# Calculated ionisation energy and minimum direct gap of films with (11-20) faces

The table below holds 17 films with (11-20) faces. Its columns give the ionisation energy and minimum direct gap. The values come from calculations with PW91 in VASP. These calculations use structures that were relaxed with PBEsol.

```
crystal,crystal structure,film,ionisation energy (eV),minimum direct gap (eV)
CaIn2P2(11-20),P6_3/mmc,8.0 Å,3.96,0.584
VGaC2(11-20),P6_3mc,5.0 Å,4.52,0.494
SiGe4Sn(11-20),P3m1,"8.2 Å, H-capped",4.56,1.194
SiGeSn2(11-20),R3m,"8.5 Å, H-capped",4.57,0.974
SiGe3(11-20),P3m1,"9.9 Å, H-capped",4.59,1.361
ScInN2(11-20),P3m1,7.1 Å,4.63,1.486
Si3Ge(11-20),R3m,"7.8 Å, H-capped",4.74,1.204
Pb3TeSeS(11-20),P3m1,4.3 Å,4.82,1.580
GaInAs2(11-20),R3m,6.2 Å,4.98,0.684
AgInTe2(11-20),R3m,4.6 Å,5.45,1.632
Al2AsP(11-20),R3m,9.9 Å,5.53,1.276
MgZnTe2(11-20),R3m,8.8 Å,5.56,2.139
GaAlP2(11-20),R3m,9.6 Å,5.58,1.494
ZnHgSeS(11-20),P3m1,6.0 Å,5.80,1.621
ZnCdSe2(11-20),P3m1,6.2 Å,5.87,1.975
CdHgS2(11-20),P3m1,8.3 Å,5.93,1.411
Na2TaNbO6(11-20),R-3,11.0 Å,6.56,2.846
```

Of all crystals in the table, Na2TaNbO6(11-20) has the largest minimum direct gap, at 2.846 eV. The smallest minimum direct gap belongs to VGaC2(11-20), at 0.494 eV. Crystals with a larger minimum direct gap mostly have a higher ionisation energy as well. This is a tendency, not a strict rule. Compare AgInTe2(11-20) with CdHgS2(11-20). The minimum direct gap of AgInTe2(11-20) is larger, 1.632 eV against 1.411 eV. But the ionisation energy of AgInTe2(11-20) is lower, 5.45 eV against 5.93 eV.